## Densities of states near the Fermi level calculated for crystals of space group C2/m

Calculations with PBEsol, run in GPAW 26.7.0, gave the densities of states near the Fermi level of 10 crystals of space group C2/m, which are listed in the table. The calculations started from crystal structures that had been relaxed with r2SCAN. The mean atomic mass was derived from the formula of each crystal rather than calculated.

| crystal | mean atomic mass (u) | DOS within 0.2 eV of the Fermi level (states/eV per atom) |
|---|---|---|
| Ta3Mo4 | 132 | 0.49 |
| Nb3Mo4 | 95 | 0.54 |
| Zn5Te3Se2 | 87 | 0.39 |
| Ta4VC5 | 83 | 0.35 |
| WP2 | 82 | 0.29 |
| Ti3Mo4 | 75 | 1.12 |
| Ge3C | 57 | 0.06 |
| Nb2S5 | 49 | 0.12 |
| AlCu | 45 | 0.20 |
| Al6Cu2Rh | 44 | 0.29 |

The highest density of states near the Fermi level in the table was found for Ti3Mo4 (1.12 states/eV per atom), the lowest density of states near the Fermi level for Ge3C (0.06 states/eV per atom). On the whole, the density of states near the Fermi level was higher where the mean atomic mass was higher, although the tendency was not strict. Comparing Zn5Te3Se2 with Ti3Mo4 went against the tendency: the mean atomic mass of Zn5Te3Se2 was higher (87 u against 75 u), yet its density of states near the Fermi level was lower (0.39 states/eV per atom against 1.12 states/eV per atom). The 3 crystals that contain molybdenum had a mean density of states near the Fermi level of 0.72 states/eV per atom, against 0.24 states/eV per atom for the remaining crystals.